**Computed band gap and formation energy across crystals of space group P-62m that contain sulfur**

We report the band gap and formation energy of 8 crystals of space group P-62m that contain sulfur. The values were obtained from PBE calculations in Quantum ESPRESSO. Unlike the other columns, the mean atomic mass was not calculated but taken from the formula.

| crystal | band gap (eV) | mean atomic mass (u) | formation energy (eV/atom) |
|---|---|---|---|
| NaS | 0.84 | 27.5 | -0.838 |
| K5NaS3 | 1.42 | 35.0 | -0.903 |
| KS | 1.47 | 35.6 | -0.951 |
| CaMgCuS3 | 0.00 | 37.4 | -1.054 |
| Mg6Te3SeS2 | 1.10 | 56.0 | -1.016 |
| Mg6Te3Se2S | 1.14 | 59.9 | -1.008 |
| Hf3P2S3 | 0.00 | 86.7 | -1.144 |
| Hf3As2S3 | 0.00 | 97.7 | -1.098 |

On the whole, the formation energy and the band gap rise together, with a higher formation energy mostly matching a larger band gap. The tendency does not hold for NaS and KS. Although NaS has a higher formation energy, -0.838 eV/atom compared with -0.951 eV/atom, its band gap of 0.84 eV is smaller than the 1.47 eV of KS.